# Calculated mean nearest-neighbour distance and density of crystals that contain indium

The 9 crystals that contain indium in the table below were treated with PBE in CP2K, and their calculated mean nearest-neighbour distance and density are listed.

| crystal | mean nearest-neighbour distance (Å) | density (g/cm³) |
|---|---|---|
| GaIn5N6 (Cm) | 2.119 | 6.487 |
| AlGa2InAs2N2 (Pmm2) | 2.184 | 5.246 |
| Ga2InBP4 (P3m1) | 2.265 | 4.043 |
| In4B2Sb3P3 (P3m1) | 2.424 | 5.104 |
| AlGa3InSb5 (Imm2) | 2.726 | 5.033 |
| GaInSb2 (P3m1) | 2.767 | 5.270 |
| InTe (I4/mcm) | 3.062 | 5.905 |
| K2InAuI6 (P4/mmm) | 3.170 | 4.498 |
| InBi (NiAs type) | 3.188 | 8.361 |

- For the crystals in the table, the mean nearest-neighbour distance and the density appear to be unrelated.
- K2InAuI6 and InBi are almost indistinguishable in mean nearest-neighbour distance (3.170 Å against 3.188 Å), yet their density differs substantially, being 4.498 g/cm³ for K2InAuI6 and 8.361 g/cm³ for InBi.
- InBi shows the largest mean nearest-neighbour distance (3.188 Å) and GaIn5N6 the smallest (2.119 Å).

The densities reported here are likely to be slightly low, since PBE usually gives volumes slightly larger than measured.